## Elastic constant C33, maximum zone-centre phonon frequency without LO shift and shear modulus of crystals of two elements

For 10 crystals of two elements, elastic constant C33, maximum zone-centre phonon frequency without LO shift and shear modulus were computed using MACE-MPA-0 in MACE, and the results are collected below. The column for mean atomic mass is taken from the formula of each crystal.

| crystal | C33 (GPa) | max. phonon at Γ, no LO shift (cm⁻¹) | mean atomic mass (u) | shear modulus (GPa) |
|---|---|---|---|---|
| Hf8O13 (R-3) | 185 | 598.1 | 77.90 | 33 |
| NbAl5 (R-3c) | 304 | 353.6 | 37.97 | 75 |
| Al4Ga (I4/mmm) | 101 | 263.8 | 35.53 | 21 |
| V6Mo (R-3) | 236 | 248.2 | 57.37 | 38 |
| CuRh (WC type) | 300 | 224.3 | 83.23 | 73 |
| TaAs2 (I4/mmm) | 172 | 199.9 | 110.26 | 97 |
| NiSn2 (P-3m1) | 111 | 192.9 | 98.70 | 9 |
| FeSn2 (P4/mmm) | 133 | 174.8 | 97.75 | 26 |
| Sb7As (R3m) | 39 | 172.7 | 115.91 | 14 |
| In3Ag2 (P-3m1) | 55 | 129.0 | 112.04 | 6 |

Broadly, where the elastic constant C33 is higher, the shear modulus is higher too. Compare V6Mo with TaAs2. The elastic constant C33 of V6Mo is 236 GPa, that of TaAs2 172 GPa, and yet the shear modulus of V6Mo (38 GPa) is lower than that of TaAs2 (97 GPa). At 97 GPa, the shear modulus of TaAs2 is the highest in the set, while In3Ag2 sits at the bottom with 6 GPa.